### Change in volume per atom and distance to the site's neighbours of point defects in crystals that contain oxygen

This table covers 10 point defects in crystals that contain oxygen. The columns give change in volume per atom and distance to the site's neighbours, calculated with PET-OMat-S+D3(BJ) using UPET.

```
crystal,crystal structure,defect,change in volume (%),mean distance to neighbours (Å)
GeO2,rutile,"Cl-doped, cell of 24 atoms",7.2,2.2813
In2O3,R-3c,25% Ce,6.8,2.3746
ZrO2,P4_2/nmc,"N-doped, cell of 24 atoms",0.7,2.0941
Al2O3,C2/m,8.33% F,0.8,1.9304
NaFeO2,C2/m,"Cd-doped, cell of 32 atoms",2.3,2.2633
CaMgC2O6,R-3,"B-doped, cell of 40 atoms",0.8,1.3795
ZnCdO2,P3m1,"S-doped, cell of 36 atoms",2.5,2.3696
BiIO,P4/nmm,"Ti-doped, cell of 24 atoms",-2.2,1.9838
Li3CrO4,Pmn2_1,12.5% F,1.2,1.9275
NiO2,CdI2 type,"Pt-doped, cell of 27 atoms",1.5,1.9982
```

Of all entries, In2O3 with 25% Ce has the largest distance to the site's neighbours (2.3746 Å). B-doped CaMgC2O6 has the smallest (1.3795 Å). Sorting by the distance to the site's neighbours roughly sorts the crystals by the change in volume per atom as well, in the same direction. One exception involves N-doped ZrO2 and Li3CrO4 with 12.5% F. Of the two, N-doped ZrO2 has the larger distance to the site's neighbours, 2.0941 Å to 1.9275 Å. Its change in volume per atom, at 0.7 %, is smaller than the 1.2 % of Li3CrO4 with 12.5% F. Consider In2O3 with 25% Ce and S-doped ZnCdO2. Their distance to the site's neighbours is almost equal, at 2.3746 Å and 2.3696 Å. Their change in volume per atom is not, at 6.8 % and 2.5 %.